For 13 crystals that contain oxygen, the following table gives the Young's modulus, band gap and bulk modulus as calculated with BLYP in SIESTA. We did not calculate the mean atomic mass. It is simply worked out from the chemical formula.

<table>
<tr><th>crystal</th><th>mean atomic mass (u)</th><th>Young's modulus (GPa)</th><th>band gap (eV)</th><th>bulk modulus (GPa)</th></tr>
<tr><td>AuHO (Fddd)</td><td>71</td><td>89.2</td><td>0.0</td><td>97.69</td></tr>
<tr><td>HfWO4 (P4/mmm)</td><td>71</td><td>281.5</td><td>0.0</td><td>248.97</td></tr>
<tr><td>WO3 (ReO3 type)</td><td>58</td><td>304.4</td><td>0.5</td><td>224.87</td></tr>
<tr><td>WO3 (P6/mmm)</td><td>58</td><td>268.9</td><td>0.5</td><td>171.36</td></tr>
<tr><td>BaTiO3 (cubic perovskite)</td><td>47</td><td>241.3</td><td>1.7</td><td>147.91</td></tr>
<tr><td>SrTiO3 (cubic perovskite)</td><td>37</td><td>265.7</td><td>1.8</td><td>165.63</td></tr>
<tr><td>TaAgO3 (cubic perovskite)</td><td>67</td><td>234.1</td><td>1.8</td><td>196.10</td></tr>
<tr><td>InHO (Fddd)</td><td>44</td><td>131.6</td><td>1.9</td><td>96.63</td></tr>
<tr><td>KTaO3 (cubic perovskite)</td><td>54</td><td>292.9</td><td>2.0</td><td>176.83</td></tr>
<tr><td>NaTaO3 (cubic perovskite)</td><td>50</td><td>276.2</td><td>2.1</td><td>188.00</td></tr>
<tr><td>ScGa2BiO6 (R3)</td><td>49</td><td>119.0</td><td>2.3</td><td>102.51</td></tr>
<tr><td>LaGa2BiO6 (R3)</td><td>58</td><td>138.1</td><td>2.4</td><td>102.61</td></tr>
<tr><td>TiSiO4 (F-43m)</td><td>23</td><td>70.1</td><td>3.9</td><td>105.70</td></tr>
</table>

No crystal here goes above the Young's modulus of WO3 (ReO3 type), which is 304.4 GPa, or below that of TiSiO4, which is 70.1 GPa. On the whole, crystals with a higher bulk modulus also have a higher Young's modulus, though not every pair follows this. Not all crystals follow this pattern. The bulk modulus is higher for TaAgO3 (196.10 GPa) than for WO3 (P6/mmm) (171.36 GPa), whereas the Young's modulus of TaAgO3 (234.1 GPa) is lower than that of WO3 (P6/mmm) (268.9 GPa). TiSiO4 and InHO also go against the trend: TiSiO4 has the higher bulk modulus (105.70 GPa against 96.63 GPa), yet its Young's modulus of 70.1 GPa is lower than the 131.6 GPa of InHO. Taking the 3 crystals that contain tungsten on their own, their Young's modulus averages 284.9 GPa. For the remaining crystals the mean is 185.8 GPa.